# Crystals that contain antimony, calculated mean nearest-neighbour distance and formation energy

For 17 crystals that contain antimony we have calculated the mean nearest-neighbour distance and formation energy with r2SCAN, and the runs were done in the unnamed code. The results are tabulated below.

```
crystal,mean nearest-neighbour distance (Å),formation energy (eV/atom)
Al4SbAs2P (P-42m),2.4557,-0.5269
LaAl2Sb2 (P-3m1),2.8522,-0.4014
In2SbN (P3m1),2.4107,0.1223
In2SbP (P3m1),2.6353,-0.2475
Ga6In6Sb9As2P (P1),2.5897,-0.2548
Na3SbSe4 (I-43m),2.7112,-0.8819
AlGaSbN (P3m1),2.1175,0.0251
In2SbAs (R3m),2.7087,-0.2920
AlSbO3 (cubic perovskite),2.0167,-1.9764
AlSb (I-4m2),2.8218,0.1074
Ga3SbAsP (Imm2),2.4623,-0.3518
Ge2BiSbTe5 (Cm),2.8122,-0.0688
ScSbS2 (C2/c),2.5766,-1.3537
In4SbAs2P (Cmmm),2.8113,-0.1003
SrCu2Sb2 (P4/nmm),2.7827,-0.5061
Ga6Sb5As (Cm),2.5881,-0.2429
La3Pt3Sb4 (I-43d),2.8810,-1.1969
```

The largest mean nearest-neighbour distance in the table belongs to La3Pt3Sb4 (2.8810 Å), and the smallest to AlSbO3 (2.0167 Å). Sorting by mean nearest-neighbour distance does not bring the formation energy into any recognisable order here. Ga6In6Sb9As2P and ScSbS2 have almost the same mean nearest-neighbour distance (2.5897 Å and 2.5766 Å), yet their values of formation energy differ clearly: −0.2548 eV/atom against −1.3537 eV/atom.